### Comparing elastic constant C44, lattice parameter a and Poisson's ratio across crystals of space group P-4m2 that contain cobalt

We use MACE 0.3.16 with MACE-MPA-0 to calculate the elastic constant C44, lattice parameter a and Poisson's ratio of 10 crystals of space group P-4m2 that contain cobalt. The table shows the results.

| crystal | C44 (GPa) | a (Å) | Poisson's ratio |
|---|---|---|---|
| TiFe2Co2Ni7 | 134.89 | 3.5979 | 0.285 |
| FeCo4Ni3 | 142.02 | 3.5435 | 0.281 |
| TiCo8Mo3 | 77.43 | 4.6975 | 0.315 |
| TaNb2Co8Mo | 82.07 | 4.7482 | 0.349 |
| TiCo3Ir3Mo | 166.15 | 3.7738 | 0.276 |
| Fe3Co2Cu7 | 95.26 | 3.6659 | 0.318 |
| Fe3Co2Pd7 | 108.54 | 3.8295 | 0.304 |
| Co4Ni3Cu | 138.99 | 3.5616 | 0.281 |
| TiNb3Co8 | 74.66 | 4.7602 | 0.358 |
| Nb2Co2SiGe | 85.24 | 4.0347 | 0.318 |

Crystals with a higher elastic constant C44 tend to have a smaller lattice parameter a. TiCo3Ir3Mo does not follow this trend. Its elastic constant C44 is higher than that of TiFe2Co2Ni7 (166.15 GPa against 134.89 GPa), but its lattice parameter a is larger (3.7738 Å against 3.5979 Å). At 4.7602 Å, the lattice parameter a of TiNb3Co8 is the largest lattice parameter a in the table. The smallest lattice parameter a belongs to FeCo4Ni3, with 3.5435 Å. The 3 crystals that contain niobium have a mean lattice parameter a of 4.5144 Å, while the others average 3.8100 Å.